## Ionisation energy and electron affinity in films that contain gallium

This table gives calculated values of the ionisation energy and electron affinity for 6 films that contain gallium. The calculations were carried out with r2SCAN in VASP. Structural relaxation was done separately, with PBEsol, before the properties were calculated.

```
crystal,crystal structure,film,ionisation energy (eV),electron affinity (eV)
GaAs(110),zinc blende,4.0 Å,5.448,3.625
LiGaO2(001),I4_1/amd,8.5 Å,5.825,3.743
AlGaSbAs(11-20),P3m1,8.4 Å,5.293,3.871
Ga2AsP(010),Cm,11.7 Å,5.425,3.884
GaIn2As3(010),Cc,6.3 Å,5.181,4.654
Al4GaSb5(100),Imm2,6.5 Å,5.031,4.918
```

The electron affinity ranges from 3.625 eV for GaAs(110) to 4.918 eV for Al4GaSb5(100). Crystals with a larger electron affinity tend to have a lower ionisation energy, although the relation is not strict. Not every pair follows this rule. With 3.743 eV against 3.625 eV, LiGaO2(001) has a larger electron affinity than GaAs(110), but its ionisation energy is higher: 5.825 eV compared with 5.448 eV.